**A survey of density and mean nearest-neighbour distance in crystals of three elements**

Calculations with revPBE in SIESTA supplied the density and mean nearest-neighbour distance for the 16 crystals of three elements listed here. The mean atomic mass is included for reference. It depends only on the formula and not on any calculation.

```
crystal   structure  mean atomic mass (u)  density (g/cm³)  mean nearest-neighbour distance (Å)
Na4Tl3Cd      P-4m2                102.19             5.93                                 3.32
K4HgAs2        R-3m                 72.40             3.06                                 3.05
YZnIn          Imma                 89.70             6.48                                 3.02
LaAlGe       I4_1md                 79.51             5.45                                 2.77
Ca3GeO        Pm-3m                 41.77             3.17                                 2.59
Ca3SiO        Pm-3m                 32.86             2.53                                 2.58
ZnHgS2         P3m1                 82.52             5.56                                 2.46
HfNi2Si2     I4/mmm                 70.41             8.41                                 2.41
Ni7IrSi4      P-3m1                 59.62             8.52                                 2.37
GaB2As3        Imm2                 52.68             5.04                                 2.18
Ag2PbO2        C2/c                 90.99             7.63                                 2.18
CdRh2O4      spinel                 54.60             7.06                                 2.11
BaTiO3         P4mm                 46.64             5.66                                 2.10
TiSiC2       P6_3mc                 24.99             3.43                                 1.96
TiSi3O8        P2/m                 21.68             4.08                                 1.82
SiGeO4        F-43m                 27.45             2.29                                 1.65
```

The largest mean nearest-neighbour distance in the table belongs to Na4Tl3Cd (3.32 Å), the smallest to SiGeO4 (1.65 Å). There is a general tendency for the mean nearest-neighbour distance to be larger where the mean atomic mass is higher. One departure from the rule concerns Ag2PbO2 and Ca3GeO. Although Ag2PbO2 has the higher mean atomic mass (90.99 u, compared with 41.77 u), its mean nearest-neighbour distance of 2.18 Å is smaller than the 2.59 Å of Ca3GeO. Similar mean atomic masses of 89.70 u and 90.99 u conceal a clear difference in mean nearest-neighbour distance between YZnIn and Ag2PbO2: 3.02 Å compared with 2.18 Å.